The table below lists the effective hole mass and density of 7 crystals that contain nitrogen. All values were calculated with r2SCAN in VASP.

```
crystal	hole mass (mₑ)	density (g/cm³)
BaGe6N8 (Imm2)	1.30	5.469
AlInB2N4 (Cm)	0.97	4.522
Hf3Ge3N8 (C2)	0.97	8.265
Li3N (P6/mmm)	1.40	1.323
ScInN2 (Amm2)	0.68	6.440
Sc3AlIn2N6 (P2/m)	0.34	5.789
Ge2N2O (Imm2)	1.37	4.484
```

The highest density in the table belongs to Hf3Ge3N8 (8.265 g/cm³), and the lowest belongs to Li3N (1.323 g/cm³). In most cases, a larger effective hole mass goes together with a lower density. Compare Hf3Ge3N8 and Sc3AlIn2N6: the effective hole mass is larger for Hf3Ge3N8 (0.97 mₑ as opposed to 0.34 mₑ), yet the density of Hf3Ge3N8 is higher, at 8.265 g/cm³ against 5.789 g/cm³.